# Lattice parameter b, density of states near the Fermi level and lattice parameter c across crystals of space group Cmmm that contain carbon

Here is a table of 8 crystals of space group Cmmm that contain carbon with their lattice parameter b, density of states near the Fermi level and lattice parameter c, all calculated with HSE06 in the unnamed code.

| crystal | b (Å) | DOS within 0.2 eV of the Fermi level (states/eV per atom) | c (Å) |
|---|---|---|---|
| V4C3O | 8.2792 | 0.27 | 2.9413 |
| Ti4CN3 | 8.4605 | 0.27 | 2.9871 |
| ZrTi3C4 | 8.8187 | 0.09 | 3.1233 |
| ZrNb3C4 | 9.0050 | 0.28 | 3.1850 |
| Hf4CN3 | 9.0963 | 0.21 | 3.2186 |
| Zr4CN3 | 9.1781 | 0.24 | 3.2489 |
| Zr3TaC4 | 9.2312 | 0.16 | 3.2665 |
| ZrHf3C4 | 9.3090 | 0.10 | 3.2906 |

Looking at the lattice parameter b, the range runs from 8.2792 Å for V4C3O up to 9.3090 Å for ZrHf3C4. Every crystal has the same position in the table whether it is sorted by lattice parameter b or by lattice parameter c. Splitting the table helps here: the 5 crystals that contain zirconium average 9.1084 Å in lattice parameter b, the others 8.6120 Å.